# Calculated formation energies of crystals of space group C2/m that contain carbon

The table below lists the formation energies of 15 crystals of space group C2/m that contain carbon, as calculated with PBEsol in VASP. The mean atomic mass needs no calculation of this kind, since it follows from the formula alone.

```
crystal    mean atomic mass (u)  formation energy (eV/atom)
Al8Si3C3                     24                        0.20
Ta5MoC6                      89                       -0.55
Ti7C2N5                      31                       -1.69
NbVC2                        42                       -0.54
SnCO4                        32                       -1.13
HfSe4C                       84                       -0.05
SrHfC4                       52                        0.03
Nb4V2C3N3                    46                       -0.88
Ti2NbW3C6                    68                       -0.43
Ta5CrC6                      86                       -0.51
Ta5WC6                       97                       -0.53
Hf2TaC3                      96                       -0.95
GeSn2C3                      58                        0.87
CaZrC4                       30                       -0.01
Ta5NbC6                      89                       -0.67
```

No crystal in the table exceeds GeSn2C3 in formation energy, which reaches 0.87 eV/atom there, and none falls below Ti7C2N5, at -1.69 eV/atom. There is no obvious connection here between mean atomic mass and formation energy. In the series Ta5CrC6 -0.51 eV/atom, Ta5MoC6 -0.55 eV/atom, Ta5WC6 -0.53 eV/atom, only one element changes, moving down its group, but the formation energy neither rises nor falls all the way.